We use GPAW to calculate, with HSE06@PBE, the electron affinity, ionisation energy and minimum direct gap of 13 films with (010) faces. The table collects the results. The calculations start from crystal structures that PBEsol has already relaxed.

<table>
<tr><th>crystal</th><th>crystal structure</th><th>film</th><th>electron affinity (eV)</th><th>ionisation energy (eV)</th><th>minimum direct gap (eV)</th></tr>
<tr><td>AlGa5P6(010)</td><td>Cm</td><td>5.8 Å</td><td>4.9</td><td>5.9</td><td>1.12</td></tr>
<tr><td>AlGaInSb3(010)</td><td>Imm2</td><td>8.9 Å</td><td>3.7</td><td>4.9</td><td>1.14</td></tr>
<tr><td>NaBiS2(010)</td><td>Fdd2</td><td>5.8 Å</td><td>3.7</td><td>5.2</td><td>1.54</td></tr>
<tr><td>GaInAsP(010)</td><td>Pm</td><td>14.2 Å</td><td>3.8</td><td>5.4</td><td>1.60</td></tr>
<tr><td>AlGa2As2P(010)</td><td>Imm2</td><td>17.8 Å</td><td>4.0</td><td>5.5</td><td>2.12</td></tr>
<tr><td>AlGaInP3(010)</td><td>Imm2</td><td>9.9 Å</td><td>4.1</td><td>5.8</td><td>2.13</td></tr>
<tr><td>Cd3Se2S(010)</td><td>Imm2</td><td>6.4 Å</td><td>3.9</td><td>6.3</td><td>2.43</td></tr>
<tr><td>MgZn2Te2Se(010)</td><td>Imm2</td><td>4.3 Å</td><td>3.3</td><td>5.9</td><td>2.62</td></tr>
<tr><td>HfO2(010)</td><td>–</td><td>8 Å, Hf at the surface</td><td>1.6</td><td>4.9</td><td>3.35</td></tr>
<tr><td>RbInBr4(010)</td><td>P2_1/c</td><td>7.2 Å</td><td>3.5</td><td>7.3</td><td>3.81</td></tr>
<tr><td>ZrHfO4(010)</td><td>Pmmn</td><td>5.4 Å</td><td>1.5</td><td>5.8</td><td>4.31</td></tr>
<tr><td>HfSnO4(010)</td><td>P2_1/m</td><td>6.9 Å</td><td>3.6</td><td>8.1</td><td>4.49</td></tr>
<tr><td>CsPbBr3(010)</td><td>Pnma</td><td>4.5 Å</td><td>2.3</td><td>7.0</td><td>4.71</td></tr>
</table>

CsPbBr3(010) has the largest minimum direct gap in the table, 4.71 eV, and AlGa5P6(010) has the smallest minimum direct gap, 1.12 eV. On the whole, the crystals with the larger electron affinity have the smaller minimum direct gap. AlGaInP3(010) and AlGaInSb3(010) break the tendency. The electron affinity is larger for AlGaInP3(010) (4.1 eV, against 3.7 eV), while the minimum direct gap is larger for AlGaInP3(010) (2.13 eV, against 1.14 eV). The 5 crystals that contain gallium have a mean minimum direct gap of 1.62 eV, while the others average 3.41 eV.